This entry holds the density, mean nearest-neighbour distance and density of states near the Fermi level of 13 crystals that contain indium, as calculated with r2SCAN in VASP. The mean atomic mass needs no calculation, since it follows from the formula of each crystal.

```
crystal    structure  mean atomic mass (u)  density (g/cm³)  mean nearest-neighbour distance (Å)  DOS within 0.2 eV of the Fermi level (states/eV per atom)
InCu2Sn         Cmmm                 90.16              8.5                               2.8897                                                      0.317
InPd2Ge       Pmn2_1                100.07              9.4                               2.5844                                                      0.305
InAuPd6       P4/mmm                118.79             12.5                               2.8084                                                      0.872
In4Sb3As        Cmmm                112.44              7.2                               3.0853                                                      0.521
Sc2InB2N5       Immm                 29.64              4.9                               1.9087                                                      0.087
Be3InBi2P      P-6m2                 84.40              6.4                               2.4548                                                      0.341
InPd2       P6_3/mmc                109.22             10.8                               2.6847                                                      0.341
InAgBi          Imm2                143.89              9.5                               3.1195                                                      0.413
In2Cu3Sn        Amm2                 89.83              8.2                               2.6454                                                      0.349
InPbS2        P4/mmm                 96.53              6.5                               2.9096                                                      0.271
In2Ag3Sn      P4/mmm                111.99              8.9                               3.0512                                                      0.351
InBBi2           R3m                135.90              8.2                               2.5509                                                      0.492
Al2In2PN3       Pmm2                 44.57              5.0                               2.0492                                                      0.061
```

In most pairs of crystals, the one with the higher density of states near the Fermi level also has the higher mean atomic mass. For Be3InBi2P and InPbS2 the order is different: Be3InBi2P has the higher density of states near the Fermi level (0.341 states/eV per atom versus 0.271 states/eV per atom), while its mean atomic mass (84.40 u) is lower than that of InPbS2 (96.53 u).